### Crystals of space group P3m1 that contain selenium: calculated lattice parameter a and maximum atomic spin moment

We report the lattice parameter a and maximum atomic spin moment of 9 crystals of space group P3m1 that contain selenium. Every value results from a calculation with PBEsol in VASP 6.6.1.

\begin{tabular}{lrr}
\hline
crystal & a (Å) & max. spin moment of an atom (μB) \\
\hline
Mn4Hg2TeSe5 & 4.261 & 4.35 \\
MnHgSe2 & 4.241 & 4.27 \\
MnFePb4Te2Se4 & 4.154 & 4.20 \\
MnCdSe2 & 4.224 & 4.30 \\
Mn3HgTe2SeS & 4.262 & 4.32 \\
MnCoTeSe & 3.743 & 3.33 \\
MnBiSeS & 3.409 & 2.87 \\
MnZnSe2 & 4.045 & 4.28 \\
ZrHfVSe6 & 4.158 & 1.77 \\
\hline
\end{tabular}

Mn4Hg2TeSe5 has the largest maximum atomic spin moment in the table (4.35 μB), and ZrHfVSe6 has the smallest maximum atomic spin moment (1.77 μB). The lattice parameter a and the maximum atomic spin moment follow a common trend: where the lattice parameter a is larger, the maximum atomic spin moment is usually larger too. ZrHfVSe6 and MnCoTeSe illustrate a departure: the lattice parameter a is 4.158 Å for ZrHfVSe6 and 3.743 Å for MnCoTeSe, but the maximum atomic spin moment of ZrHfVSe6 (1.77 μB) is smaller than that of MnCoTeSe (3.33 μB). We split the table into the 3 crystals that contain mercury and the others. Their mean maximum atomic spin moment is 4.31 μB and 3.46 μB, respectively. The series MnZnSe2 4.28 μB, MnCdSe2 4.30 μB, MnHgSe2 4.27 μB differs in one element only, taken down a group, yet its maximum atomic spin moment goes up and down. MnFePb4Te2Se4 and ZrHfVSe6 have nearly the same lattice parameter a (4.154 Å and 4.158 Å) but clearly different maximum atomic spin moment (4.20 μB and 1.77 μB).